Data set on crystals of space group P-3m1: formation energy, density and volume per atom

The table below lists the formation energy, density and volume per atom of 14 crystals of space group P-3m1, as calculated with r2SCAN in the unnamed code.

```
crystal     formation energy (eV/atom)  density (g/cm³)  volume per atom (Å³)
TiMo3N4                          −0.81             8.22                  9.89
Zr2NbO6                          −3.29             6.37                 10.75
Sr3Ta2NbO9                       −3.12             7.26                 13.15
W2MoO9                           −2.16             6.16                 13.65
Pd3Si2                           −0.46             8.33                 14.98
Ag2GePbO4                        −0.64             7.62                 15.25
Al4W5                             0.16            12.36                 15.33
Ti4In2SiO                        −0.82             5.83                 16.55
KLaH2                            −0.25             3.78                 19.76
ScGa2InSe6                       −0.87             5.16                 24.85
SrCd2As2                         −0.79             5.93                 25.87
Rb2PtC2                          −0.21             4.93                 26.28
Y3Mg2In                          −0.34             4.40                 27.04
Cs2RbSn3I9                       −1.18             4.26                 48.06
```

When the crystals are compared in pairs, the one with the larger volume per atom usually has the lower density. This does not hold for Al4W5 compared with Zr2NbO6. With a larger volume per atom, 15.33 Å³ versus 10.75 Å³, Al4W5 nonetheless has a higher density, 12.36 g/cm³ versus 6.37 g/cm³. The higher density of Al4W5 compared with Zr2NbO6 is explained by its mean atomic mass of 114.1 u, against 41.3 u, which outweighs its larger volume per atom. Rb2PtC2 and KLaH2 likewise depart from the tendency. The volume per atom of Rb2PtC2 is larger (26.28 Å³ versus 19.76 Å³), but its density of 4.93 g/cm³ is higher than the 3.78 g/cm³ obtained for KLaH2. Because the atoms of Rb2PtC2 are heavier on average (78.0 u against 45.0 u for KLaH2), Rb2PtC2 is the denser crystal, its larger volume per atom notwithstanding. A comparison of Ag2GePbO4 and Al4W5 shows that a similar volume per atom (15.25 Å³, 15.33 Å³) does not imply a similar density (7.62 g/cm³, 12.36 g/cm³). Averaged over the 5 crystals that contain oxygen, the volume per atom is 13.87 Å³. For the remaining crystals the mean is 23.56 Å³.